**A table of maximum shift of a host atom and defect formation energy for point defects in crystals that contain indium**

Here we look at 10 point defects in crystals that contain indium. For each one, MACE-MPA-0+D3(BJ) calculations in MACE gave the maximum shift of a host atom and defect formation energy shown in the table.

```
crystal    crystal structure                                             defect  max. shift of a host atom (Å)  defect formation energy (eV)
Al2GaInO6                 R3  Ga-on-Al antisite (site 2 of 2), cell of 40 atoms                           0.07                          2.96
ScInN2                  Amm2         In vacancy (site 3 of 3), cell of 23 atoms                           0.13                          3.25
AlGaIn2P4                I-4                       Al vacancy, cell of 31 atoms                           0.19                          3.47
Li2AlInS4                I-4                In-on-Al antisite, cell of 32 atoms                           0.20                          1.47
Al3InN4                P-43m                Al-on-In antisite, cell of 32 atoms                           0.20                         −3.24
Al2InSb3                P3m1                  Cu interstitial, cell of 25 atoms                           0.23                          1.15
TaInO4                  P2/c                  Cu interstitial, cell of 25 atoms                           0.24                          3.11
In2Si2O7                C2/m                Si-on-In antisite, cell of 33 atoms                           0.66                         −1.08
InS                    P-6m2   S-on-In antisite (site 1 of 2), cell of 32 atoms                           0.69                          3.67
GaInN2                  P3m1                  In interstitial, cell of 37 atoms                           0.94                          6.03
```

Sorting by defect formation energy does not sort the crystals by maximum shift of a host atom in any clear way, so the two seem unrelated in this table. Averaged over the 5 crystals that contain aluminium, the maximum shift of a host atom is 0.18 Å. The remaining crystals average 0.53 Å. The In interstitial in GaInN2 has the largest maximum shift of a host atom, 0.94 Å, and the Ga-on-Al antisite in Al2GaInO6 the smallest, 0.07 Å. All defects here are neutral. Their energies assume that atoms are exchanged with the pure elements.